**Calculated maximum zone-centre phonon frequency without LO shift and Poisson's ratio for crystals that contain silicon**

The table lists the maximum zone-centre phonon frequency without LO shift and Poisson's ratio of 9 crystals that contain silicon. We calculate all values with MACE-MPA-0 in MACE.

| crystal | structure | max. phonon at Γ, no LO shift (cm⁻¹) | Poisson's ratio |
|---|---|---|---|
| Zr2HfSiO8 | C222 | 795.64 | 0.37 |
| Nb5SiC6 | P31m | 537.68 | 0.37 |
| CoPdSiGe | P4mm | 327.41 | 0.36 |
| Ti3Ta2WSi2 | Pm | 325.96 | 0.36 |
| HfSiGeSnO8 | I-4m2 | 939.15 | 0.33 |
| Nb2Co2SiGe | P-4m2 | 288.73 | 0.32 |
| Ni6PdIrSi8 | Pm | 394.93 | 0.31 |
| HfSi2SnO8 | Immm | 844.93 | 0.26 |
| Si11Ge | P3m1 | 414.68 | 0.25 |

The Poisson's ratio does not follow the maximum zone-centre phonon frequency without LO shift in any clear way here.